# Computed Debye temperature, density of states at the Fermi level, volume per atom and longitudinal speed of sound for elemental crystals

Listed below are 8 elemental crystals with their Debye temperature, density of states at the Fermi level, volume per atom and longitudinal speed of sound, each worked out in Quantum ESPRESSO 7.5 with PBE.

```
crystal       elastic Debye temperature (K)  DOS at the Fermi level (states/eV per atom)  volume per atom (Å³)  longitudinal speed of sound (km/s)
Ni (fcc)                              487.9                                         1.73                 10.89                               6.022
Rh (fcc)                              488.2                                         1.33                 14.07                               6.186
Mo (bcc)                              455.6                                         0.60                 15.77                               6.444
Pb (fcc)                              103.5                                         0.53                 32.02                               2.223
W (bcc)                               368.2                                         0.42                 16.14                               5.153
Au (fcc)                              133.1                                         0.29                 17.91                               3.029
Ag (fcc)                              214.6                                         0.28                 17.85                               3.593
Sn (diamond)                          193.9                                         0.08                 36.83                               3.427
```

- Of all the crystals in the table, Mo has the highest longitudinal speed of sound at 6.444 km/s, while Pb has the lowest longitudinal speed of sound at 2.223 km/s.
- A higher Debye temperature mostly goes with a higher longitudinal speed of sound here, although the trend is not strict.
- Ni goes against this: its Debye temperature is higher than that of Mo (487.9 K against 455.6 K), yet its longitudinal speed of sound is lower (6.022 km/s against 6.444 km/s).